**Crystals of space group R-3m that contain nitrogen, calculated minimum optical phonon frequency and lattice parameter a**

For 6 crystals of space group R-3m that contain nitrogen, minimum optical phonon frequency and lattice parameter a were calculated with AM05 using SIESTA. The results are listed below.

| crystal | min. optical phonon at Γ (cm⁻¹) | a (Å) |
|---|---|---|
| YAlN2 | 175.82 | 3.20 |
| ScInN2 | 136.46 | 3.26 |
| Cd2NF | 104.55 | 3.46 |
| SrHfN2 | 92.90 | 3.33 |
| SrZrN2 | 90.74 | 3.36 |
| CdGeN2 | 77.39 | 3.64 |

Lattice parameter a and minimum optical phonon frequency tend to move in opposite directions: where lattice parameter a is larger, minimum optical phonon frequency is usually lower. Cd2NF and SrHfN2 do not fit this pattern. Lattice parameter a is larger for Cd2NF (3.46 Å against 3.33 Å), while its minimum optical phonon frequency is higher (104.55 cm⁻¹ against 92.90 cm⁻¹). CdGeN2 has the largest lattice parameter a, 3.64 Å, and YAlN2 the smallest, 3.20 Å.